We calculated the effective electron mass and band gap of 11 crystals that contain magnesium with LDA, using SIESTA, and the results are collected in the table. Before these calculations, the structures had been relaxed with a different method, HSE06.

```
crystal	structure	electron mass (mₑ)	band gap (eV)
Mg2AlAgS4	Ama2	0.22	1.4
MgCN2	R-3m	0.86	3.7
MgAlNO	Pmc2_1	0.31	2.9
MgSnSbP	I2_12_12_1	0.06	0.4
Mg2AlAgS4	Aem2	0.22	1.6
CaMg2Se3	P-3m1	0.36	2.3
KMg4As2P	P4/mmm	0.37	1.2
MgSnAsP	I2_12_12_1	0.08	0.8
Mg3Hg2Se5	I-4m2	0.09	0.6
MgZnSe2	R3m	0.12	1.6
CaMg2S3	P-3m1	0.46	2.6
```

The effective electron mass and the band gap tend to move together. A larger effective electron mass usually comes with a larger band gap, but not in every case. The tendency does not always hold. For KMg4As2P the effective electron mass is 0.37 mₑ, for Mg2AlAgS4 (Aem2) it is 0.22 mₑ. The band gap of KMg4As2P is 1.2 eV, which is smaller than the 1.6 eV of Mg2AlAgS4 (Aem2).